**Table of mean nearest-neighbour distance, Debye temperature and elastic constant C12: crystals of space group Fd-3m**

The following table holds 9 crystals of space group Fd-3m together with their mean nearest-neighbour distance, Debye temperature and elastic constant C12, all calculated by me with PET-MAD-S 1.6+D3(BJ) in UPET 0.3.1.

```json
[
  {"crystal": "AgSbO3", "mean nearest-neighbour distance (Å)": 2.09, "elastic Debye temperature (K)": 446.7, "C12 (GPa)": 103},
  {"crystal": "Ge3N4", "mean nearest-neighbour distance (Å)": 1.91, "elastic Debye temperature (K)": 785.9, "C12 (GPa)": 167},
  {"crystal": "AgNbO3", "mean nearest-neighbour distance (Å)": 2.10, "elastic Debye temperature (K)": 394.2, "C12 (GPa)": 90},
  {"crystal": "TaAgO3", "mean nearest-neighbour distance (Å)": 2.10, "elastic Debye temperature (K)": 385.7, "C12 (GPa)": 94},
  {"crystal": "AgPO3", "mean nearest-neighbour distance (Å)": 1.85, "elastic Debye temperature (K)": 618.0, "C12 (GPa)": 175},
  {"crystal": "Zr3N4", "mean nearest-neighbour distance (Å)": 2.12, "elastic Debye temperature (K)": 571.6, "C12 (GPa)": 171},
  {"crystal": "Si3N4", "mean nearest-neighbour distance (Å)": 1.80, "elastic Debye temperature (K)": 1304.1, "C12 (GPa)": 176},
  {"crystal": "VAgO3", "mean nearest-neighbour distance (Å)": 1.98, "elastic Debye temperature (K)": 367.4, "C12 (GPa)": 138},
  {"crystal": "Sn3N4", "mean nearest-neighbour distance (Å)": 2.11, "elastic Debye temperature (K)": 523.9, "C12 (GPa)": 146}
]
```

- Crystals with a higher elastic constant C12 mostly have a higher Debye temperature as well.
- Not every pair follows this. For VAgO3 the elastic constant C12 is 138 GPa and for AgNbO3 it is 90 GPa, so VAgO3 has the higher elastic constant C12, yet the Debye temperature of VAgO3, 367.4 K, is lower than that of AgNbO3, 394.2 K.
- The elastic constant C12 is highest for Si3N4, with 176 GPa, and lowest for AgNbO3, with 90 GPa.